### Calculated lattice parameter a and formation energy for crystals of space group I-42m that contain germanium

This brief covers 8 crystals of space group I-42m that contain germanium. The lattice parameter a and formation energy in the table come from my PBE calculations in GPAW 26.7.0. Mean atomic masses come from the chemical formulas and are not part of the computed results.

\begin{tabular}{lrrr}
\hline
crystal & mean atomic mass (u) & a (Å) & formation energy (eV/atom) \\
\hline
CdAu2GeSe4 & 112 & 6.01 & -0.2022 \\
Ge7Pb & 89 & 5.93 & 0.0838 \\
Ge7Sn & 78 & 5.88 & 0.0184 \\
CdCu2GeSe4 & 79 & 5.84 & -0.3483 \\
SiGe7 & 67 & 5.73 & 0.0082 \\
Cu2GeO4 & 38 & 5.29 & -0.8665 \\
Ta3GeO8 & 62 & 5.05 & -2.2588 \\
Zr3GeO8 & 40 & 5.04 & -2.9886 \\
\hline
\end{tabular}

For lattice parameter a, the range runs from 5.04 Å for Zr3GeO8 up to 6.01 Å for CdAu2GeSe4. Where the lattice parameter a is larger, the mean atomic mass is usually higher too. I note an exception in Ge7Sn and CdCu2GeSe4. The lattice parameter a is 5.88 Å for Ge7Sn and 5.84 Å for CdCu2GeSe4, and the mean atomic mass is 78 u and 79 u, so the mean atomic mass of Ge7Sn is lower.